**Computed formation energy and density across crystals that contain titanium**

Below are 11 crystals that contain titanium with their formation energy and density, as calculated in SIESTA 5.4.2 with LDA.

```
crystal      structure  formation energy (eV/atom)  density (g/cm³)
Ti2Si3C5           R3m                      0.2984             3.58
TiSnSe4         P2_1/m                     -0.7380             5.75
TiAg4Se4         I-42m                     -0.2589             6.35
Ti3TaSi4          Pmmm                     -0.5513             6.39
HfTi2NiSi4          Pm                     -0.6100             6.41
HfTi3Si3Ge          Pm                     -0.8197             6.60
HfTi2O6         I4/mmm                     -3.5350             7.26
HfTi3            P-6m2                      0.0374             7.71
TiSnPbC           P3m1                      0.4195             7.79
Ti3Ta3Al2C4      P-3m1                     -0.8242             8.74
ZrTiWC           P-6m2                     -0.2463             9.75
```

In terms of density, Ti2Si3C5 sits at the low end with 3.58 g/cm³ and ZrTiWC at the high end with 9.75 g/cm³. There is no clear pattern linking the formation energy to the density in this table.